## Calculated electron affinity and ionisation energy for films that contain sulfur

The table below lists the electron affinity and ionisation energy of 10 films that contain sulfur, calculated with optB88-vdW in CP2K. Before these calculations, all structures were relaxed with PBEsol.

```json
[
  {"crystal": "LiGaS2(010)", "crystal structure": "Pna2_1", "film": "7.9 Å", "electron affinity (eV)": 3.8, "ionisation energy (eV)": 6.58},
  {"crystal": "Zn5SeS4(11-20)", "crystal structure": "R3m", "film": "3.8 Å", "electron affinity (eV)": 3.4, "ionisation energy (eV)": 6.26},
  {"crystal": "GaInS3(11-20)", "crystal structure": "R3c", "film": "6.4 Å", "electron affinity (eV)": 5.3, "ionisation energy (eV)": 6.38},
  {"crystal": "ZrSnS4(110)", "crystal structure": "Imma", "film": "7.7 Å", "electron affinity (eV)": 5.5, "ionisation energy (eV)": 6.39},
  {"crystal": "ZnCd4Se3S2(100)", "crystal structure": "Imm2", "film": "6.2 Å", "electron affinity (eV)": 4.1, "ionisation energy (eV)": 5.83},
  {"crystal": "Cd3Se2S(10-10)", "crystal structure": "P-3m1", "film": "3.4 Å", "electron affinity (eV)": 4.7, "ionisation energy (eV)": 4.78},
  {"crystal": "Hf3S2O4(100)", "crystal structure": "–", "film": "8 Å, S at the surface", "electron affinity (eV)": 5.2, "ionisation energy (eV)": 6.81},
  {"crystal": "MgZnS2(11-20)", "crystal structure": "R3m", "film": "3.9 Å", "electron affinity (eV)": 3.6, "ionisation energy (eV)": 6.71},
  {"crystal": "Zn5TeSe2S2(100)", "crystal structure": "Imm2", "film": "6.0 Å", "electron affinity (eV)": 3.9, "ionisation energy (eV)": 5.35},
  {"crystal": "PdSeS(010)", "crystal structure": "Pca2_1", "film": "11.4 Å", "electron affinity (eV)": 4.5, "ionisation energy (eV)": 4.57}
]
```

The electron affinity did not follow the ionisation energy in any evident way. Of the entries, 4 contain zinc. Their mean electron affinity was 3.8 eV, against 4.8 eV for the others. The largest electron affinity in the table belonged to ZrSnS4(110), at 5.5 eV, and the smallest to Zn5SeS4(11-20), at 3.4 eV.